For 12 crystals that contain aluminium, the minimum optical phonon frequency, density and elastic constant C44 were calculated with PET-OMat-S in UPET 0.3.1. The results are given below. The mean atomic mass is computed from the formula and is not an output of the calculations.

<table>
<tr><th>crystal</th><th>structure</th><th>min. optical phonon at Γ (cm⁻¹)</th><th>density (g/cm³)</th><th>mean atomic mass (u)</th><th>C44 (GPa)</th></tr>
<tr><td>Al2GaBN4</td><td>I-42m</td><td>265.8</td><td>4.13</td><td>23.8</td><td>194</td></tr>
<tr><td>AlInB2N4</td><td>P3m1</td><td>46.4</td><td>4.83</td><td>27.4</td><td>71</td></tr>
<tr><td>Sc4AlN5</td><td>R-3m</td><td>118.9</td><td>4.21</td><td>27.7</td><td>131</td></tr>
<tr><td>Al2SnPbO6</td><td>Fm-3m</td><td>-304.3</td><td>7.28</td><td>47.6</td><td>94</td></tr>
<tr><td>Al3CoNiRu</td><td>P4mm</td><td>134.5</td><td>6.65</td><td>49.9</td><td>114</td></tr>
<tr><td>AlGa4Co5</td><td>P4/mmm</td><td>79.1</td><td>8.38</td><td>60.1</td><td>109</td></tr>
<tr><td>Al2SbAs</td><td>P4/mmm</td><td>-78.2</td><td>4.87</td><td>62.7</td><td>8</td></tr>
<tr><td>Al2InSbAs2</td><td>P3m1</td><td>41.5</td><td>4.41</td><td>73.4</td><td>27</td></tr>
<tr><td>Al2NiAgSn2</td><td>P-6m2</td><td>-122.1</td><td>6.40</td><td>76.3</td><td>7</td></tr>
<tr><td>ZrTaAlC</td><td>P-3m1</td><td>64.0</td><td>8.14</td><td>77.8</td><td>107</td></tr>
<tr><td>Nb6AlPt</td><td>Pm-3</td><td>102.0</td><td>9.16</td><td>97.4</td><td>49</td></tr>
<tr><td>Hf6AlSiC4</td><td>P-6m2</td><td>42.9</td><td>10.81</td><td>97.8</td><td>117</td></tr>
</table>

In general, a higher minimum optical phonon frequency goes with a higher elastic constant C44 in this table. Compare Nb6AlPt and Hf6AlSiC4: the minimum optical phonon frequency is 102.0 cm⁻¹ for Nb6AlPt and 42.9 cm⁻¹ for Hf6AlSiC4, so Nb6AlPt has the higher minimum optical phonon frequency. Its elastic constant C44 is nevertheless lower, at 49 GPa against 117 GPa.

Of the crystals in the table, Al2GaBN4 has the highest elastic constant C44, at 194 GPa, and Al2NiAgSn2 has the lowest elastic constant C44, at 7 GPa. Of the crystals listed, 3 contain nitrogen. Their mean elastic constant C44 is 132 GPa, while the others average 70 GPa. In the phonon frequency table, a negative value stands for an imaginary frequency, which indicates that the structure is unstable as given.